### The effective electron mass and band gap of crystals that contain nitrogen

The table lists the effective electron mass and band gap of 13 crystals that contain nitrogen, all calculated with r2SCAN+D3(BJ)-ATM in the unnamed plane-wave code.

```
crystal           structure  electron mass (mₑ)  band gap (eV)
In5BN6                 P31m                 0.1          0.445
YSc2AlN4                 Cm                 0.3          0.794
ScIn5N6                P31m                 0.2          1.011
Sc3Al3In5BN12          P31m                 0.2          1.390
B6PN5                    Cm                 0.4          1.623
Sc3Al3Ga2In3BN12         P3                 0.3          1.649
ScAlIn2N4              Fmmm                 0.2          1.659
Ag2AsPN4                I-4                 0.3          1.696
Sc3Al3GaIn4BN12          P3                 0.2          1.701
SeC2S2N2               Pnma                 0.8          2.377
ZnH10C10N2F4         P2_1/c                 2.6          2.922
AlB3N4                 Imm2                 0.7          2.996
LiSiNO               Pca2_1                 0.5          6.261
```

The band gap ranges from 0.445 eV for In5BN6 to 6.261 eV for LiSiNO. The effective electron mass and the band gap tend to rise together: a larger effective electron mass usually comes with a larger band gap. Compare B6PN5 with Sc3Al3GaIn4BN12: a larger effective electron mass for B6PN5 (0.4 mₑ against 0.2 mₑ) comes with a smaller band gap (1.623 eV against 1.701 eV). For the band gap, the mean is 1.309 eV over the 6 crystals that contain indium and 2.667 eV over all others.